The table lists band gap and electronic permittivity for 17 crystals of three elements. I calculated all values with PBEsol in Quantum ESPRESSO 7.5. I relaxed all crystal structures with PBE before these calculations.

```
crystal,structure,band gap (eV),electronic relative permittivity
ScInN2,P3m1,1.34,7.038
HfGeO4,Cmmm,1.47,4.724
GaAlP2,P-4m2,1.51,9.628
ScInN2,Pmmn,1.62,9.560
LiNbO2,P6_3/mmc,1.62,8.616
HfSnO4,P-4m2,1.69,5.311
BaTiO3,cubic perovskite,1.71,6.753
Mg3ZnO4,Pm-3m,2.08,3.833
PbTiO3,Amm2,2.15,7.098
TaAlO4,I-4m2,2.31,4.457
CaTiO3,Amm2,2.31,5.587
BaTiO3,R3m,2.57,5.573
KTlCl2,P4/mmm,2.75,3.309
SiGeO4,F-43m,4.08,2.195
CsCaBr3,cubic perovskite,4.21,3.021
Na3LiF4,Pm-3m,6.29,1.919
NaLi3F4,Pm-3m,7.46,2.006
```

The electronic permittivity and the band gap tend to move in opposite directions here. PbTiO3 and HfGeO4 go against this. PbTiO3 has the higher electronic permittivity (7.098 against 4.724), yet its band gap is larger: 2.15 eV against 1.47 eV. The electronic permittivity is highest for GaAlP2, with 9.628, and lowest for Na3LiF4, with 1.919.